Computed volume per atom, formation energy, density and band gap for a set of crystals that contain oxygen

The table below lists the volume per atom, formation energy, density and band gap of 18 crystals that contain oxygen, as calculated with PBE+D3(BJ) in CP2K.

```json
[
  {"crystal": "Al2O3 (Cmcm)", "volume per atom (Å³)": 8.23, "formation energy (eV/atom)": -2.8203, "density (g/cm³)": 4.115, "band gap (eV)": 4.409},
  {"crystal": "AlHO2 (Cmc2_1)", "volume per atom (Å³)": 7.95, "formation energy (eV/atom)": -2.3569, "density (g/cm³)": 3.131, "band gap (eV)": 5.531},
  {"crystal": "CsLuC2O6 (C2/c)", "volume per atom (Å³)": 15.43, "formation energy (eV/atom)": -2.1546, "density (g/cm³)": 4.606, "band gap (eV)": 4.383},
  {"crystal": "Li2GeO3 (Cmc2_1)", "volume per atom (Å³)": 10.62, "formation energy (eV/atom)": -2.0052, "density (g/cm³)": 3.506, "band gap (eV)": 3.631},
  {"crystal": "MgSnO2 (P2_1/m)", "volume per atom (Å³)": 16.41, "formation energy (eV/atom)": -1.7298, "density (g/cm³)": 4.429, "band gap (eV)": 1.718},
  {"crystal": "GaInO3 (R-3)", "volume per atom (Å³)": 11.55, "formation energy (eV/atom)": -1.7091, "density (g/cm³)": 6.684, "band gap (eV)": 1.426},
  {"crystal": "Mg2Sn3O5 (I-4m2)", "volume per atom (Å³)": 16.84, "formation energy (eV/atom)": -1.4874, "density (g/cm³)": 4.779, "band gap (eV)": 0.000},
  {"crystal": "Na2Bi2SeO3 (Imm2)", "volume per atom (Å³)": 20.81, "formation energy (eV/atom)": -1.0212, "density (g/cm³)": 5.894, "band gap (eV)": 1.532},
  {"crystal": "Al3GaC2O2 (Pm)", "volume per atom (Å³)": 11.71, "formation energy (eV/atom)": -0.9730, "density (g/cm³)": 3.665, "band gap (eV)": 0.000},
  {"crystal": "TlSbO2 (P4mm)", "volume per atom (Å³)": 19.06, "formation energy (eV/atom)": -0.9434, "density (g/cm³)": 7.799, "band gap (eV)": 1.151},
  {"crystal": "LiSnNO (Pca2_1)", "volume per atom (Å³)": 13.14, "formation energy (eV/atom)": -0.9358, "density (g/cm³)": 4.919, "band gap (eV)": 1.631},
  {"crystal": "AlGaCO (Pm)", "volume per atom (Å³)": 12.05, "formation energy (eV/atom)": -0.8086, "density (g/cm³)": 4.296, "band gap (eV)": 0.000},
  {"crystal": "Ag2GeO3 (Cmc2_1)", "volume per atom (Å³)": 14.40, "formation energy (eV/atom)": -0.7752, "density (g/cm³)": 6.466, "band gap (eV)": 0.000},
  {"crystal": "HgSO4 (F-43m)", "volume per atom (Å³)": 25.93, "formation energy (eV/atom)": -0.7166, "density (g/cm³)": 3.166, "band gap (eV)": 1.263},
  {"crystal": "Bi3Te2O (P-3m1)", "volume per atom (Å³)": 28.15, "formation energy (eV/atom)": -0.3204, "density (g/cm³)": 8.829, "band gap (eV)": 0.000},
  {"crystal": "InAuO2 (P4mm)", "volume per atom (Å³)": 14.15, "formation energy (eV/atom)": -0.2736, "density (g/cm³)": 10.085, "band gap (eV)": 0.000},
  {"crystal": "Se3O4 (Pmmm)", "volume per atom (Å³)": 18.18, "formation energy (eV/atom)": -0.1157, "density (g/cm³)": 3.926, "band gap (eV)": 0.000},
  {"crystal": "AuO2 (Cmcm)", "volume per atom (Å³)": 13.89, "formation energy (eV/atom)": 0.2522, "density (g/cm³)": 9.123, "band gap (eV)": 0.000}
]
```

In general, the band gap is smaller where the formation energy is higher. This does not hold for HgSO4 compared with Mg2Sn3O5. With a higher formation energy, -0.7166 eV/atom versus -1.4874 eV/atom, HgSO4 nonetheless has a larger band gap, 1.263 eV versus 0.000 eV.